# Films with (010) faces that contain sulfur: electron affinity and minimum direct gap

GPAW 26.7.0 was used with PBEsol for all entries. The table holds electron affinity and minimum direct gap. It covers 10 films with (010) faces that contain sulfur.

\begin{tabular}{lrrrr}
\hline
crystal & crystal structure & film & electron affinity (eV) & minimum direct gap (eV) \\
\hline
Sb4AsPS4(010) & Cm & 7.9 Å & 4.92 & 0.430 \\
ZrHfS4(010) & P2\_1/m & 5.6 Å & 4.32 & 0.717 \\
CuBiS2(010) & Pnma & 5.8 Å & 4.26 & 0.921 \\
Ge3Sn3Te3SeS2(010) & Cm & 6.2 Å & 4.08 & 0.550 \\
NaBiS2(010) & Fdd2 & 11.6 Å & 4.07 & 0.867 \\
Pb6Te3Se2S(010) & C2/m & 13.2 Å & 4.04 & 0.701 \\
Ga2S3(010) & Cc & 6.4 Å & 4.04 & 2.067 \\
ZnCd2SeS2(010) & Imm2 & 6.1 Å & 3.91 & 1.609 \\
GeSnS2(010) & Cm & 7.8 Å & 3.86 & 0.922 \\
Mg2SnS3(010) & Immm & 5.5 Å & 2.88 & 2.387 \\
\hline
\end{tabular}

The top value of the electron affinity belongs to Sb4AsPS4(010): 4.92 eV. The bottom value belongs to Mg2SnS3(010): 2.88 eV. A larger minimum direct gap mostly goes with a smaller electron affinity. The link is not strict. Not every pair fits. CuBiS2(010) has the larger minimum direct gap, 0.921 eV compared with 0.701 eV for Pb6Te3Se2S(010). Its electron affinity, 4.26 eV, is larger than the 4.04 eV of Pb6Te3Se2S(010). Split the table into two groups. The 3 crystals that contain tin have a mean electron affinity of 3.61 eV. The rest average 4.22 eV.